## Results for crystals of space group P4/mmm that contain oxygen: density and volume per atom

Listed below are 10 crystals of space group P4/mmm that contain oxygen together with their density and volume per atom. These quantities were computed with PET-MAD-S 1.6, and the calculations were run in UPET 0.3.1. Unlike the other quantities, the mean atomic mass is determined by the formula alone and was not calculated.

\begin{tabular}{lrrr}
\hline
crystal & density (g/cm³) & volume per atom (Å³) & mean atomic mass (u) \\
\hline
Ba2HfPbO6 & 8.3 & 15.192 & 75.6 \\
NaLaPb2O6 & 7.5 & 14.954 & 67.2 \\
TiPbTeO2 & 7.4 & 18.546 & 82.9 \\
Ba2TiPbO6 & 7.3 & 14.258 & 62.6 \\
Ba2ZrPbO6 & 7.2 & 15.347 & 66.9 \\
LaYNi2O6 & 6.9 & 10.588 & 44.1 \\
W2MoO9 & 6.2 & 13.653 & 50.6 \\
KLaNb2O6 & 5.8 & 13.142 & 46.0 \\
BaCaTi2O6 & 5.1 & 12.062 & 36.9 \\
Na2TiCrO6 & 3.8 & 10.620 & 24.2 \\
\hline
\end{tabular}

The largest volume per atom in the table belongs to TiPbTeO2, with 18.546 Å³. The smallest volume per atom is that of LaYNi2O6, with 10.588 Å³. Crystals with a larger volume per atom generally have a higher mean atomic mass as well, although the relation is not strict. One deviation concerns Ba2ZrPbO6 and Ba2HfPbO6. The volume per atom is larger for Ba2ZrPbO6, at 15.347 Å³ against 15.192 Å³, but the mean atomic mass of Ba2ZrPbO6, 66.9 u, is lower than that of Ba2HfPbO6, 75.6 u. Among the crystals in the table, 5 contain lead. Their mean volume per atom is 15.659 Å³, compared with 12.013 Å³ for the remainder.